### Calculated Poisson's ratio, band gap, bulk modulus and shear modulus of crystals that contain chlorine

For 6 crystals that contain chlorine, I computed the Poisson's ratio, band gap, bulk modulus and shear modulus with VASP at the PBE+D3(BJ) level, and the results are collected in the following table.

\begin{tabular}{lrrrrr}
\hline
crystal & structure & Poisson's ratio & band gap (eV) & bulk modulus (GPa) & shear modulus (GPa) \\
\hline
BeBrCl & Pccm & 0.23 & 5.5 & 11 & 7 \\
CsCl & CsCl type & 0.26 & 5.2 & 17 & 10 \\
InAgCl4 & C2/m & 0.31 & 1.8 & 19 & 8 \\
Sc2Te2ICl & P3m1 & 0.24 & 0.8 & 25 & 15 \\
BaCl2 & P-62m & 0.32 & 4.6 & 36 & 15 \\
Ti2BrN2Cl & Pmm2 & 0.20 & 0.6 & 47 & 35 \\
\hline
\end{tabular}

Where one crystal has a higher bulk modulus than another, its band gap is in most cases smaller. BaCl2 does not fit this tendency: its bulk modulus is higher than that of InAgCl4 (36 GPa against 19 GPa), yet its band gap is larger (4.6 eV against 1.8 eV). BeBrCl has the largest band gap in the table, at 5.5 eV, while Ti2BrN2Cl has the smallest, at 0.6 eV. As is usual for PBE+D3(BJ), the calculated band gaps are likely somewhat smaller than measured ones.